## A table of substitution energy, distance to the site's neighbours and change in volume per atom for point defects in crystals that contain silicon

For 12 point defects in crystals that contain silicon, the substitution energy, distance to the site's neighbours and change in volume per atom were calculated with PET-OMAD-S, using UPET 0.3.1. The results are gathered in the table below.

```
crystal    crystal structure                                                              defect  substitution energy (eV)  mean distance to neighbours (Å)  change in volume (%)
HfTi3Si4                  Pm                                           W-doped, cell of 32 atoms                     1.511                            2.612                  -1.5
Si5Ge3                  Pmm2  P-doped, +1.5% biaxial strain in the (001) plane, cell of 32 atoms                     0.149                            2.354                  -0.6
TaSiC2                P6_3mc                                           N-doped, cell of 48 atoms                    -1.937                            2.021                  -0.4
SiGe9                    I-4                                           P-doped, cell of 40 atoms                     0.254                            2.409                   0.1
SiGeSn                 P-3m1                                          Ga-doped, cell of 24 atoms                    -0.205                            2.472                   0.3
CoNi3Si8               Pm-3m                                          Al-doped, cell of 24 atoms                    -0.341                            2.363                   0.5
SiGe                     R3m                                          Ga-doped, cell of 30 atoms                     0.220                            2.399                   0.5
PdPtSi2               P2_1/m   As-doped, −3% biaxial strain in the (010) plane, cell of 32 atoms                     0.934                            2.649                   0.8
TaNb2SiC4               P3m1                                           B-doped, cell of 32 atoms                     1.012                            2.112                   0.8
YSi2                I4_1/amd                                          La-doped, cell of 30 atoms                     0.074                            3.094                   1.1
TaSi3C4                 P3m1                                           B-doped, cell of 32 atoms                     0.972                            1.942                   1.4
Si3Ge5                    Cm                                          In-doped, cell of 32 atoms                     0.653                            2.558                   1.8
```

The substitution energy and the distance to the site's neighbours seem to vary independently of each other in this table. Among the crystals in the table, La-doped YSi2 has the largest distance to the site's neighbours (3.094 Å), and B-doped TaSi3C4 has the smallest distance to the site's neighbours (1.942 Å). These energies describe neutral defects, where any added or removed atoms are exchanged with the pure elements.